For 6 crystals that contain sodium, the band gaps were calculated with PBEsol+D3(BJ) using Quantum ESPRESSO 7.5. The results are given below. All structures were relaxed with r2SCAN before these calculations. The mean atomic mass is derived from the formula of each crystal and is not a calculated quantity.

| crystal | mean atomic mass (u) | band gap (eV) |
|---|---|---|
| NaMgSb (P4/nmm) | 56.35 | 1.05 |
| NaLaSn2O6 (Fm-3m) | 49.53 | 1.56 |
| NaAuC2N2 (R-3) | 45.33 | 1.32 |
| Na2SeO4 (Fddd) | 26.99 | 3.67 |
| Na4SeSO8 (F222) | 23.64 | 3.92 |
| Na2SO4 (Fddd) | 20.29 | 5.20 |

The mean atomic mass is mostly lower where the band gap is larger, though not in every case. The tendency does not hold for NaLaSn2O6 and NaAuC2N2. Although NaLaSn2O6 has the larger band gap, 1.56 eV compared with 1.32 eV, its mean atomic mass of 49.53 u is higher than the 45.33 u of NaAuC2N2. Of the crystals listed, Na2SO4 has the largest band gap (5.20 eV) and NaMgSb the smallest band gap (1.05 eV).

Band gaps calculated with PBEsol+D3(BJ) are usually smaller than measured ones.